We calculated the formation energy and density of 15 crystals of space group Pm with PBEsol, using VASP 6.6.1, and collected the results in the table. Mean atomic masses were taken from the formulas, not from the calculations.

| crystal | formation energy (eV/atom) | density (g/cm³) | mean atomic mass (u) |
|---|---|---|---|
| Si4GeSn3 | 0.12 | 4.410 | 67.64 |
| Cu3Ag2PdSn2 | -0.10 | 9.977 | 93.78 |
| Mg2GaIn2Hg | -0.11 | 6.970 | 91.43 |
| In6SbAsP4 | -0.16 | 5.123 | 84.12 |
| In6As5P | -0.19 | 5.455 | 91.21 |
| Ga8Sb2As3P3 | -0.25 | 5.042 | 69.94 |
| NiPdPt2Ge4 | -0.46 | 11.430 | 105.72 |
| CdCu3O4 | -0.58 | 6.418 | 45.88 |
| Mg3CdTe4 | -0.71 | 4.296 | 86.97 |
| ZrHfTi2Se8 | -1.14 | 6.538 | 83.10 |
| Zn5Cd3O8 | -1.27 | 6.148 | 49.51 |
| Li4H8IBr2ClO4 | -1.35 | 2.794 | 21.10 |
| Sr3CaBr2N2 | -1.45 | 4.447 | 61.34 |
| Y3Sc2InN6 | -1.57 | 5.908 | 46.29 |
| Sc2AlGaCd2O8 | -2.46 | 5.314 | 38.53 |

The highest formation energy in the table belongs to Si4GeSn3 (0.12 eV/atom), the lowest to Sc2AlGaCd2O8 (-2.46 eV/atom). In most cases a crystal with a higher mean atomic mass than another also has a higher formation energy. Not every pair follows this. For NiPdPt2Ge4 and Si4GeSn3 the mean atomic mass is 105.72 u and 67.64 u, and the formation energy is -0.46 eV/atom and 0.12 eV/atom, so NiPdPt2Ge4 has the higher mean atomic mass but the lower formation energy. Take the 4 crystals that contain oxygen. Their mean formation energy is -1.42 eV/atom, against -0.55 eV/atom for the others. Not all of these crystals may be possible to make, and calculations of this kind cannot decide that. Some exist only on paper.